### Values of effective hole mass and minimum direct gap for crystals of two elements

The table lists effective hole mass and minimum direct gap for 10 crystals of two elements. All values were calculated with LDA in VASP 6.6.1. Before these calculations, all structures were relaxed with PBE.

| crystal | hole mass (mₑ) | minimum direct gap (eV) |
|---|---|---|
| Ga2Te3 (Cc) | 0.2 | 0.6 |
| Zr3N4 (Fd-3m) | 0.6 | 0.7 |
| HfC (P6_3mc) | 0.9 | 0.7 |
| SnC (P6_3mc) | 0.2 | 0.7 |
| Si7Ge3 (Cm) | 0.2 | 0.8 |
| Ga2Se3 (Cc) | 0.3 | 0.8 |
| Hf3N4 (Fd-3m) | 0.6 | 0.9 |
| TiO2 (Pbcn) | 1.5 | 2.5 |
| AlN (wurtzite) | 0.7 | 4.0 |
| ZrO2 (Pbcn) | 2.4 | 4.2 |

A larger minimum direct gap mostly goes with a larger effective hole mass. This is a tendency, not a strict rule. One exception is Si7Ge3. Its minimum direct gap of 0.8 eV exceeds the 0.7 eV of Zr3N4. Its effective hole mass, 0.2 mₑ, is nevertheless smaller than the 0.6 mₑ of Zr3N4.